Here we have calculated the elastic constant C11, volume per atom and band gap for 11 crystals that contain germanium, using PBE+D3(BJ) as the method and VASP as the program, and collected the results in a table.

| crystal | C11 (GPa) | volume per atom (Å³) | band gap (eV) |
|---|---|---|---|
| CdGeCl6 (R3) | 39 | 25.3 | 2.454 |
| LaYGeI2 (R3m) | 65 | 34.0 | 0.238 |
| GeSnSe4 (P-3m1) | 106 | 23.7 | 0.000 |
| GeSnSe3S (P3m1) | 115 | 23.2 | 0.000 |
| Ge2Se3S (P3m1) | 118 | 21.5 | 0.000 |
| GeSn3Se4S4 (P3m1) | 118 | 23.2 | 0.487 |
| GeSeS (P-3m1) | 122 | 20.8 | 0.000 |
| ZrGeTe (P4/nmm) | 168 | 21.1 | 0.000 |
| CoAg2GeO4 (P-3m1) | 261 | 12.8 | 0.000 |
| ZnGeN2 (R3m) | 270 | 11.7 | 0.000 |
| GeO2 (P4_2/mnm) | 273 | 9.6 | 1.384 |

If we sort the table by elastic constant C11, GeO2 comes out on top with 273 GPa, and CdGeCl6 sits at the bottom with 39 GPa. As a rule of thumb for this table, a higher elastic constant C11 mostly comes with a smaller volume per atom, even if not every pair of crystals follows it. An exception can be found in LaYGeI2 and CdGeCl6. With 65 GPa, LaYGeI2 has a higher elastic constant C11 than CdGeCl6 with 39 GPa, yet its volume per atom (34.0 Å³) is larger than the volume per atom of CdGeCl6 (25.3 Å³). We should add that calculations alone do not show whether all of these crystals can be made. Several of them are so far purely theoretical.